# Table of distance to the site's neighbours and density of states near the Fermi level for point defects in crystals that contain silicon

The table below lists the distance to the site's neighbours and density of states near the Fermi level of 16 point defects in crystals that contain silicon, calculated with optB88-vdW in CP2K.

| crystal | crystal structure | defect | mean distance to neighbours (Å) | DOS within 0.4 eV of the Fermi level (states/eV per atom) |
|---|---|---|---|---|
| TaWMo2Si8 | Pmmm | 6.25% In | 2.76 | 0.270 |
| HfTiSi4 | Amm2 | 25% Ga | 2.71 | 0.311 |
| Pd4Pt2Si3 | Amm2 | 16.7% Sb | 2.70 | 0.237 |
| ZrTiSi4 | F222 | 25% W | 2.77 | 0.305 |
| Si2GeSn | P3m1 | Sb-doped, cell of 32 atoms | 2.72 | 0.127 |
| CoSi2 | fluorite | Rh-doped, cell of 24 atoms | 2.37 | 0.381 |
| PtSi | Pnma | 25% Ag | 2.79 | 0.316 |
| NiPtSi2 | P4mm | 25% Au | 2.57 | 0.348 |
| Si3Pb | P-4m2 | Ga-doped, cell of 32 atoms | 2.44 | 0.207 |
| Si9GeC2 | Cm | Al-doped, cell of 24 atoms | 1.98 | 0.119 |
| TaWSi4 | C2/m | 25% Nb | 2.69 | 0.256 |
| NbSi2 | P6_222 | 11.1% Sc | 2.76 | 0.305 |
| Ti3PdSi4 | Pm | 25% Bi | 2.98 | 0.610 |
| CaIn2Si2 | P4mm | 25% La | 3.31 | 0.219 |
| Ta2WMoSi8 | Cmm2 | 25% Nb | 2.68 | 0.254 |
| LaPd2Si2 | I4/mmm | 25% Al, +1.5% biaxial strain in the (001) plane | 2.54 | 0.585 |

Within this table, density of states near the Fermi level cannot be predicted from distance to the site's neighbours in any evident way. A mean density of states near the Fermi level of 0.477 states/eV per atom is obtained for the 3 crystals that contain palladium, compared with 0.263 states/eV per atom for the others.